### Data brief: Young's modulus, maximum zone-centre phonon frequency without LO shift and bulk modulus of crystals of space group Pm

Each row is one of 12 crystals of space group Pm. The columns give Young's modulus, maximum zone-centre phonon frequency without LO shift and bulk modulus. Every value was calculated with MACE-MPA-0, using MACE.

| crystal | Young's modulus (GPa) | max. phonon at Γ, no LO shift (cm⁻¹) | bulk modulus (GPa) |
|---|---|---|---|
| MgZn5Se3S3 | 68.2 | 336 | 58.81 |
| NiAu2PtSi4 | 69.8 | 350 | 93.70 |
| AlGa2SbAs2 | 73.6 | 332 | 57.71 |
| NiCu4AgSn2 | 88.9 | 188 | 106.84 |
| MgZn2CuO4 | 89.0 | 508 | 122.48 |
| Mn3Ni3Sn2 | 121.5 | 235 | 105.22 |
| CdSnH2O4 | 130.1 | 2466 | 96.11 |
| Co3Ni3Si2Ge | 161.9 | 433 | 183.60 |
| Ga5In3N8 | 181.1 | 642 | 127.18 |
| Ni8Si7Ge | 188.7 | 363 | 161.00 |
| PdPt2IrSi4 | 200.7 | 375 | 187.21 |
| FeCo2NiB4 | 316.8 | 671 | 263.55 |

Sorting by bulk modulus roughly sorts by Young's modulus too. The crystals with a higher bulk modulus mostly show a higher Young's modulus. NiCu4AgSn2 goes against this trend. Its bulk modulus is higher than that of CdSnH2O4, 106.84 GPa against 96.11 GPa. Yet its Young's modulus is lower, 88.9 GPa against 130.1 GPa. At the top of the Young's modulus range is FeCo2NiB4, with 316.8 GPa. At the bottom is MgZn5Se3S3, with 68.2 GPa.